In this example we look at 16 point defects in crystals that contain germanium. For each of them the table gives the maximum atomic spin moment and outward shift of the neighbours, all calculated with PBE using VASP.

\begin{tabular}{lrrrr}
\hline
crystal & crystal structure & defect & max. spin moment of an atom (μB) & mean outward shift of neighbours (Å) \\
\hline
Si4GeSnN8 & Pm & N-on-Si antisite (site 4 of 4), cell of 28 atoms & 0.338 & -0.1 \\
Ni6SiGe & P4/mmm & Ge vacancy, cell of 31 atoms & 0.179 & 0.0 \\
V4GeS8 & F-43m & V vacancy, cell of 25 atoms & 1.148 & 0.0 \\
SiGe5N8 & Pm & Ge vacancy (site 1 of 5), cell of 27 atoms & 0.697 & 0.0 \\
MgMnGe & P4/nmm & Ge-on-Mn antisite, cell of 24 atoms & 2.460 & 0.0 \\
SiGeO4 & P2\_12\_12 & Ge vacancy, cell of 23 atoms & 0.473 & 0.1 \\
GeSn3O8 & Pmm2 & Sn vacancy (site 6 of 6), cell of 23 atoms & 0.623 & 0.1 \\
Mg2SiGeO6 & R3 & Mg vacancy (site 2 of 2), cell of 39 atoms & 0.258 & 0.1 \\
Mg4SiGeO8 & P3m1 & Mg vacancy (site 1 of 2), cell of 27 atoms & 0.307 & 0.1 \\
GeSnO4 & Pmn2\_1 & Ge vacancy, cell of 23 atoms & 0.612 & 0.1 \\
LiGeBO4 & I-4 & Li-on-Ge antisite, cell of 35 atoms & 0.454 & 0.1 \\
Zn2SiGeN4 & Pc & Zn vacancy (site 1 of 2), cell of 31 atoms & 0.282 & 0.2 \\
ZrHfGe2O8 & I-4 & Ge vacancy (site 1 of 2), cell of 23 atoms & 0.596 & 0.2 \\
Si2GeN4 & Cc & Si vacancy (site 1 of 2), cell of 27 atoms & 0.467 & 0.2 \\
Cs2TiGe3O9 & P6\_3/m & Ge vacancy, cell of 29 atoms & 0.829 & 0.3 \\
HfGeO4 & Cmmm & Ge vacancy, cell of 23 atoms & 0.824 & 0.3 \\
\hline
\end{tabular}

For these crystals, the maximum atomic spin moment varies without any clear link to the outward shift of the neighbours.